# Computed formation energy, density and band gap across crystals of space group Pmn2_1

Calculated formation energy, density and band gap for 8 crystals of space group Pmn2_1 (r2SCAN+D4, the unnamed code).

| crystal | formation energy (eV/atom) | density (g/cm³) | band gap (eV) |
|---|---|---|---|
| GaAlP2 | -0.63 | 3.259 | 1.9 |
| GaAlSb2 | -0.22 | 4.901 | 1.1 |
| Al2PN | -0.91 | 2.829 | 0.7 |
| B2PN | -0.39 | 3.221 | 0.5 |
| Ga2PN | -0.38 | 5.037 | 0.0 |
| CuAgAs2Te2 | -0.01 | 6.040 | 0.0 |
| CuAgAs2Se2 | -0.11 | 5.752 | 0.0 |
| In2PN | -0.12 | 5.737 | 0.0 |

The highest density in the table is that of CuAgAs2Te2 (6.040 g/cm³), the lowest that of Al2PN (2.829 g/cm³). Where the density is higher, the formation energy tends to be higher as well. Compare GaAlP2 with B2PN: GaAlP2 has the higher density (3.259 g/cm³ against 3.221 g/cm³) but the lower formation energy (-0.63 eV/atom against -0.39 eV/atom). Taking only the 5 crystals that contain phosphorus gives a mean density of 4.017 g/cm³. All other entries give 5.564 g/cm³.